## Sheets that contain selenium and their calculated effective electron mass and band gap

Each of the 8 sheets that contain selenium in the table was calculated with GLLB-SC in GPAW, and the rows give the resulting effective electron mass and band gap. Before these calculations, the crystal structures had been relaxed with rev-vdW-DF2.

```
crystal            form  electron mass (mₑ)  band gap (eV)
MoTeSe         3 layers                0.62          0.890
GeSnSeS        3 layers                0.53          1.093
Mo2SeS3        2 layers                0.51          1.476
Ge4TeSeS2      2 layers                0.22          1.568
W2Te3Se    single layer                0.37          1.679
PbSe           2 layers                0.15          2.066
MoSe2      single layer                0.54          2.078
PdSeO3     single layer                3.06          2.203
```

The largest band gap in this set belongs to PdSeO3 (2.203 eV) and the smallest to MoTeSe (0.890 eV). The band gap and the effective electron mass show no clear relation in this table. The 3 crystals that contain sulfur have a mean band gap of 1.379 eV, the others one of 1.783 eV.